## Results for crystals with the half-Heusler structure: lattice parameter a and band gap

Here we collect lattice parameter a and band gap of 15 crystals with the half-Heusler structure, each value calculated with TPSS using VASP.

| crystal | a (Å) | band gap (eV) |
|---|---|---|
| InIrBi | 6.5448 | 0.00 |
| MgAuSn | 6.4762 | 0.00 |
| MgZnSn | 6.3922 | 0.00 |
| ZrRuSb | 6.3108 | 0.00 |
| InIrAs | 6.2109 | 0.00 |
| MgCuSn | 6.1929 | 0.00 |
| NbRuSb | 6.1708 | 0.39 |
| TaRuSb | 6.1558 | 0.66 |
| InIrP | 6.0923 | 0.00 |
| TiPtGe | 5.9616 | 0.92 |
| LiZnAs | 5.9254 | 0.76 |
| NbFeSb | 5.9183 | 0.60 |
| VFeSb | 5.7454 | 0.45 |
| LiZnP | 5.7206 | 1.28 |
| LiZnN | 4.8959 | 0.54 |

Down one group of the periodic table the band gap follows no single direction: LiZnN 0.54 eV, LiZnP 1.28 eV, LiZnAs 0.76 eV. The band gap and the lattice parameter a tend to move in opposite directions: a larger band gap usually comes with a smaller lattice parameter a.

TiPtGe and LiZnN do not fit the tendency. With the larger band gap (0.92 eV against 0.54 eV), TiPtGe still has the larger lattice parameter a (5.9616 Å against 4.8959 Å). Averaged over the 3 crystals that contain lithium, the band gap is 0.86 eV, against 0.25 eV for the rest.